A table of surface energy, band gap and mean nearest-neighbour distance for films that contain arsenic

Using PBEsol as implemented in VASP, we computed the surface energy, band gap and mean nearest-neighbour distance of 10 films that contain arsenic, and the table shows them side by side.

| crystal | crystal structure | film | surface energy (J/m²) | band gap (eV) | mean nearest-neighbour distance (Å) |
|---|---|---|---|---|---|
| Ga3AsP2(010) | Cm | 17.5 Å | 0.77 | 0.893 | 2.36 |
| Ga5As2P3(100) | C2 | 4.4 Å | 1.27 | 0.179 | 2.52 |
| PdPtAs4(100) | P-1 | 4.2 Å | 0.83 | 0.000 | 2.52 |
| Ga4CdAs4S(11-20) | R3m | 8.0 Å | 0.61 | 1.209 | 2.41 |
| Li6SbAs(10-10) | R-3m | 3.9 Å | 0.69 | 0.251 | 2.49 |
| TaAs2(100) | C2/m | 16.2 Å | 1.74 | 0.000 | 2.60 |
| Al5InAs6(010) | Cm | 18.3 Å | 0.81 | 0.850 | 2.46 |
| B2SbAs(11-20) | R3m | 8.9 Å | 1.37 | 0.202 | 2.09 |
| Al3As2P(010) | Cc | 17.9 Å | 0.90 | 0.870 | 2.39 |
| Ga2InAs2P(11-20) | P3m1 | 8.1 Å | 0.58 | 1.067 | 2.42 |

A larger band gap generally goes with a lower surface energy here, although individual crystals may not follow it. One pair that goes against it is B2SbAs(11-20) and PdPtAs4(100). Although B2SbAs(11-20) has the larger band gap, 0.202 eV compared with 0.000 eV, its surface energy of 1.37 J/m² is higher than the 0.83 J/m² of PdPtAs4(100). No other crystal in the table reaches the surface energy of TaAs2(100), 1.74 J/m², and none falls below that of Ga2InAs2P(11-20), 0.58 J/m².